The data set covers 11 crystals that contain sulfur. For each of them the effective electron mass and band gap were calculated in the unnamed plane-wave code with r2SCAN, and the results are listed in the table. The geometries come from an earlier relaxation with rVV10 and were kept as they were for the present calculations.

```json
[
  {"crystal": "CdSn5S6 (Cmm2)", "electron mass (mₑ)": 0.24, "band gap (eV)": 0.4},
  {"crystal": "In3GeSbS7 (P3m1)", "electron mass (mₑ)": 0.48, "band gap (eV)": 0.4},
  {"crystal": "ScInGeS4 (R3m)", "electron mass (mₑ)": 4.64, "band gap (eV)": 0.4},
  {"crystal": "GeSnSb4S8 (R-3m)", "electron mass (mₑ)": 0.25, "band gap (eV)": 0.5},
  {"crystal": "GeBiSb3S7 (P3m1)", "electron mass (mₑ)": 0.23, "band gap (eV)": 0.6},
  {"crystal": "Ge4SnTe4S (R3m)", "electron mass (mₑ)": 0.23, "band gap (eV)": 0.8},
  {"crystal": "Ge6Sn2TeSe6S (Cm)", "electron mass (mₑ)": 0.27, "band gap (eV)": 1.0},
  {"crystal": "Pb2SO (Pmc2_1)", "electron mass (mₑ)": 0.40, "band gap (eV)": 1.1},
  {"crystal": "GeSnS2 (Pmn2_1)", "electron mass (mₑ)": 0.38, "band gap (eV)": 1.1},
  {"crystal": "GeS (Pnma)", "electron mass (mₑ)": 0.32, "band gap (eV)": 1.5},
  {"crystal": "Pb4SO3 (Pm)", "electron mass (mₑ)": 0.78, "band gap (eV)": 1.7}
]
```

The effective electron masses do not follow the band gaps in any clear way across this set.